Calculated values of gap between filled and empty levels and maximum atomic spin moment for point defects in crystals that contain magnesium

The following table gives calculated values of the gap between filled and empty levels and maximum atomic spin moment for 8 point defects in crystals that contain magnesium. All calculations were carried out with r2SCAN+D3(BJ)-ATM in the unnamed plane-wave code. The calculations started from structures that had already been relaxed with PBEsol.

| crystal | crystal structure | defect | gap between filled and empty levels (eV) | max. spin moment of an atom (μB) |
|---|---|---|---|---|
| Mg3Zn2O5 | R-3m | Mg vacancy (site 2 of 2), cell of 39 atoms | 0.000 | 0.173 |
| MgZn7O8 | Amm2 | Ag-doped, cell of 32 atoms | 0.000 | 0.276 |
| Mg2VGaP4 | I-4 | Ga vacancy, cell of 31 atoms | 0.017 | 1.012 |
| MgZn4Cd3O8 | Cm | 25% Cu | 0.460 | 0.649 |
| MgGeN2 | Pna2_1 | N vacancy (site 2 of 2), cell of 31 atoms | 0.611 | 0.089 |
| MgZn3O4 | Cm | N-doped, −2.4% biaxial strain in the (11-20) plane, cell of 32 atoms | 0.675 | 0.540 |
| Mg3ZnSi4N8 | P1 | N interstitial, cell of 33 atoms | 1.127 | 0.199 |
| Sr2MgB2S6 | C2/m | N-doped, cell of 33 atoms | 1.133 | 0.374 |

The gap between filled and empty levels and the maximum atomic spin moment did not show any clear connection here. Splitting the table into the 4 crystals that contain oxygen and the rest gave mean values of the gap between filled and empty levels of 0.284 eV and 0.722 eV, respectively.